Defect formation energy and maximum atomic spin moment of chromium vacancies

The table lists defect formation energy and maximum atomic spin moment for 10 chromium vacancies, calculated with PBEsol in the unnamed code.

| crystal | crystal structure | defect | defect formation energy (eV) | max. spin moment of an atom (μB) |
|---|---|---|---|---|
| Cr5P4I4 | P3m1 | Cr vacancy (site 1 of 3), cell of 25 atoms | 0.5 | 2.5 |
| Cr2F5 | C2/c | Cr vacancy (6-fold site), cell of 27 atoms | 1.7 | 2.5 |
| Nb3CrS6 | P6_322 | Cr vacancy, cell of 39 atoms | 1.4 | 2.4 |
| NaCrS2 | R-3m | Cr vacancy, cell of 27 atoms | 3.4 | 2.3 |
| VCrO3 | R3c | Cr vacancy, cell of 39 atoms | 1.4 | 2.1 |
| LiCr3O8 | Pnnm | Cr vacancy (4-fold site), cell of 47 atoms | 7.4 | 2.0 |
| CrAg2O2 | P-3m1 | Cr vacancy, cell of 34 atoms | 3.4 | 1.9 |
| CrMo3N4 | P-3m1 | Cr vacancy, cell of 31 atoms | 0.3 | 0.8 |
| Cr2GaC | P6_3/mmc | Cr vacancy, cell of 31 atoms | 1.7 | 0.5 |
| CrAl | P4/nmm | Cr vacancy, cell of 31 atoms | 2.1 | 0.3 |

Sorting by the maximum atomic spin moment leaves the defect formation energy without a clear pattern.

The defects are neutral. Their energies refer to atoms exchanged with the pure elements.